### Calculated Fermi velocity, maximum zone-centre phonon frequency without LO shift and lattice parameter a for crystals with the hcp structure

The table lists the Fermi velocity, maximum zone-centre phonon frequency without LO shift and lattice parameter a of 7 crystals with the hcp structure, calculated with r2SCAN in GPAW.

\begin{tabular}{lrrr}
\hline
crystal & mean Fermi velocity (×10⁵ m/s) & max. phonon at Γ, no LO shift (cm⁻¹) & a (Å) \\
\hline
Y & 2.779 & 158.81 & 3.68 \\
Sn & 13.113 & 96.51 & 3.40 \\
In & 14.393 & 117.25 & 3.36 \\
Re & 5.695 & 117.32 & 2.75 \\
Pd & 2.526 & 212.21 & 2.75 \\
Os & 8.214 & 212.37 & 2.73 \\
Rh & 3.822 & 241.43 & 2.72 \\
\hline
\end{tabular}

In this set, the lattice parameter a is largest for Y (3.68 Å) and smallest for Rh (2.72 Å). Across the table, maximum zone-centre phonon frequency without LO shift and lattice parameter a mostly move in opposite directions, a higher maximum zone-centre phonon frequency without LO shift usually meaning a smaller lattice parameter a. Y runs against this trend: its maximum zone-centre phonon frequency without LO shift is higher than that of In (158.81 cm⁻¹ against 117.25 cm⁻¹), yet its lattice parameter a, at 3.68 Å, is larger than the 3.36 Å of In.